## The density and mean nearest-neighbour distance of crystals of space group I4/mcm, calculated

Listed below are 7 crystals of space group I4/mcm with their density and mean nearest-neighbour distance. All values were calculated with PBEsol, using VASP.

```
crystal,density (g/cm³),mean nearest-neighbour distance (Å)
Th2Cu,11.9,2.9752
Pd3Ge,11.2,2.5367
MnSn2,8.6,2.7336
PdGe2,8.5,2.6066
MnGe2,7.9,2.5106
Cr2C,7.4,2.1089
MnSi2,5.0,2.3878
```

At the top of the range in density stands Th2Cu, with 11.9 g/cm³. At the bottom stands MnSi2, with 5.0 g/cm³. On the whole, the mean nearest-neighbour distance is larger where the density is higher. One exception: Pd3Ge has a higher density than MnSn2, 11.2 g/cm³ against 8.6 g/cm³, but a smaller mean nearest-neighbour distance, 2.5367 Å against 2.7336 Å. Along MnSi2 5.0 g/cm³, MnGe2 7.9 g/cm³, MnSn2 8.6 g/cm³ only one element changes, moving down its group. Each step raises the density.